For 9 crystals of space group P-3m1, the mean nearest-neighbour distance and elastic constant C44 were calculated with PET-OMat-S, using UPET 0.3.1. The results are given in the table below.

```
crystal      mean nearest-neighbour distance (Å)  C44 (GPa)
AuSn2Sb                                    2.983       13.1
NiAgSn2                                    2.657       32.8
Ni6Cu2PdSn3                                2.550       24.5
NbAlWC                                     2.318      122.4
Zr2TaN3                                    2.249      164.6
Ta2WC3                                     2.216      219.4
Ta2MoC3                                    2.216      214.2
Ta2CrC3                                    2.166      197.4
Ba2LaAl3O9                                 2.110       61.3
```

At the upper end of the mean nearest-neighbour distance values is AuSn2Sb, with 2.983 Å. At the lower end is Ba2LaAl3O9, with 2.110 Å. The mean nearest-neighbour distance and the elastic constant C44 mostly move in opposite directions. A crystal with a larger mean nearest-neighbour distance usually has a lower elastic constant C44. Compare Ta2WC3 and Ba2LaAl3O9: the mean nearest-neighbour distance is larger for Ta2WC3 (2.216 Å as opposed to 2.110 Å), yet the elastic constant C44 of Ta2WC3 is higher, at 219.4 GPa against 61.3 GPa.